### Computed work function and surface energy for a set of films with (001) faces that contain germanium

The following table contains calculated work function and surface energy for 8 films with (001) faces that contain germanium. All calculations used PBEsol and were run in VASP 6.6.1.

```
crystal          crystal structure    film  work function (eV)  surface energy (J/m²)
ZrTiSiGe(001)               P2_1/m  13.6 Å                2.89                   2.67
MnGe(001)                    P2_13   7.0 Å                4.42                   1.64
Ta2NbGe6(001)                 C222  20.2 Å                4.42                   2.04
CoNiSiGe(001)               P2_1/m  17.6 Å                4.49                   1.94
TaGe2(001)                    Fddd   8.9 Å                4.50                   1.83
CoGe(001)                    P2_13   9.2 Å                4.56                   1.59
NiRuSiGe(001)                 P2_1  14.1 Å                4.75                   1.90
NiPd2IrGe2(001)              P-4m2   6.4 Å                4.78                   1.41
```

The work function and the surface energy are inversely correlated in this set: a larger work function is mostly accompanied by a lower surface energy. A comparison of NiRuSiGe(001) and MnGe(001) runs against this tendency. NiRuSiGe(001) has the larger work function of the two (4.75 eV against 4.42 eV), while its surface energy (1.90 J/m²) is higher than that of MnGe(001) (1.64 J/m²). Of the crystals listed, 3 contain silicon. Their surface energy averages 2.17 J/m², whereas the remaining crystals average 1.70 J/m². The values of surface energy span the interval between 1.41 J/m², for NiPd2IrGe2(001), and 2.67 J/m², for ZrTiSiGe(001).